For 6 vanadium-doped crystals we give the substitution energy, change in volume per atom and distance to the site's neighbours. All values were computed with r2SCAN using the unnamed code.

```
crystal  crystal structure                     defect  substitution energy (eV)  change in volume (%)  mean distance to neighbours (Å)
MoB2                  R-3m  V-doped, cell of 24 atoms                    -0.682                 -1.06                             2.30
TaB2                P6/mmm  V-doped, cell of 24 atoms                    -0.244                 -1.54                             2.39
La2O3                P-3m1  V-doped, cell of 45 atoms                     3.628                 -0.72                             2.55
Cr3Se4                 P-1  V-doped, cell of 28 atoms                    -0.721                 -0.55                             2.63
WSi2                I4/mmm  V-doped, cell of 27 atoms                     1.722                  0.99                             2.64
Au                     fcc  V-doped, cell of 27 atoms                    -0.098                 -0.33                             2.88
```

There is a general tendency for the distance to the site's neighbours to increase with the change in volume per atom. V-doped MoB2 and V-doped TaB2 go against this: V-doped MoB2 has the larger change in volume per atom (-1.06 % against -1.54 %), yet its distance to the site's neighbours is smaller (2.30 Å against 2.39 Å). The largest distance to the site's neighbours belongs to V-doped Au (2.88 Å) and the smallest to V-doped MoB2 (2.30 Å). The defects are neutral, and their energies are for atoms exchanged with the pure elements.